Calculations with PBEsol, performed in GPAW, provide the mean nearest-neighbour distance, density of states near the Fermi level and density of 15 crystals that contain potassium, which are shown in the table.

\begin{tabular}{lrrrr}
\hline
crystal & structure & mean nearest-neighbour distance (Å) & DOS within 0.2 eV of the Fermi level (states/eV per atom) & density (g/cm³) \\
\hline
K3CoF6 & Fm-3m & 2.207 & 0.8 & 2.9 \\
KTiO3 & P4mm & 2.015 & 0.5 & 3.0 \\
KLaSn2S6 & P4/mmm & 2.683 & 0.2 & 4.1 \\
K3Bi2 & C2/c & 3.341 & 0.7 & 4.5 \\
KVSe2 & R3m & 2.720 & 1.1 & 4.5 \\
K2Sn2TeC & P3m1 & 2.808 & 0.8 & 4.6 \\
K2AgWF6 & Fm-3m & 2.281 & 1.7 & 4.6 \\
KNbSe3 & cubic perovskite & 2.735 & 0.5 & 4.8 \\
K2WI3Br3 & R3m & 2.840 & 1.0 & 4.8 \\
K2AgWBr6 & Fm-3m & 2.802 & 1.2 & 4.8 \\
K2HgAs & P6\_3/mmc & 3.224 & 0.7 & 4.8 \\
KMoSO & R3m & 2.333 & 0.5 & 5.0 \\
KCu2Se2 & I4/mmm & 2.626 & 0.5 & 5.2 \\
KCu4O3 & P4/mmm & 2.150 & 0.7 & 5.3 \\
KTaSe3 & cubic perovskite & 2.734 & 0.4 & 5.9 \\
\hline
\end{tabular}

In this table, the density of states near the Fermi level and the density show no clear relation to each other. Averaged over the 3 crystals that contain tungsten, the density of states near the Fermi level is 1.3 states/eV per atom. For the remaining crystals the mean is 0.6 states/eV per atom.